The table below lists the densities of 8 crystals that contain silicon, calculated with PBE in VASP. The mean atomic mass is obtained from the formula of each compound and is therefore not an outcome of the calculations.

| crystal | mean atomic mass (u) | density (g/cm³) |
|---|---|---|
| Al3SiSe4 (Cm) | 53 | 4.30 |
| ZnPt9Si6 (P1) | 124 | 13.39 |
| Si3Cl2 (P6mm) | 31 | 2.27 |
| SiGe7 (R-3m) | 67 | 4.76 |
| SiSbSe (P6/mmm) | 76 | 5.48 |
| Nb3Si (Cu3Au type) | 77 | 7.57 |
| Sr3Si2 (P6mm) | 64 | 2.10 |
| Si5Ge (Imm2) | 36 | 2.82 |

The density and the mean atomic mass show a broad tendency to go together. Crystals with a higher density mostly also have a higher mean atomic mass. A counterexample is provided by Si5Ge and Sr3Si2. The former has the higher density, 2.82 g/cm³ as opposed to 2.10 g/cm³, but the lower mean atomic mass, 36 u as opposed to 64 u. The comparison between Sr3Si2 and Si5Ge shows that atomic mass alone does not determine density. The atoms of Sr3Si2 occupy more volume, at 50.6 Å³ per atom as opposed to 20.9 Å³, and this is why Sr3Si2 is the less dense crystal despite its heavier atoms.